### Summary of densities of states near the Fermi level across crystals that contain germanium

I've put the densities of states near the Fermi level of 17 crystals that contain germanium into the table below. The figures come from BLYP calculations run in Quantum ESPRESSO 7.5. These calculations start from structures relaxed earlier with r2SCAN. The mean atomic mass follows from the formula alone and needs no calculation of this kind.

```
crystal,mean atomic mass (u),DOS within 0.2 eV of the Fermi level (states/eV per atom)
GePb6C (Cm),165.98,0.449
GeBi2Te2Se2 (R-3m),129.10,0.418
Ge3Pb2C (P3m1),107.38,0.203
Ga5GePb2 (P3m1),104.46,0.425
HfNiGe2 (Pmn2_1),95.61,0.406
WSiGe (Fdd2),94.85,0.419
Pd5RuGe3 (Amm2),94.56,0.516
Pd6SiGe2 (P-6),90.21,0.219
CoPd5Ge3 (Amm2),89.88,0.476
NiPd5Ge3 (Amm2),89.85,0.244
Ni4PtGe (P-6m2),83.75,1.257
Ga5GeSn2 (P3m1),82.33,0.446
MoSiGe (Fdd2),65.55,0.294
ZrTiSi2Ge2 (C2),56.75,0.367
V3Ge (Pm-3n),56.36,1.604
Ni4SiGe (P-6m2),55.91,0.578
Si6GeC (Cm),31.64,0.027
```

Comparing density of states near the Fermi level with mean atomic mass across these crystals, I find no recognisable pattern.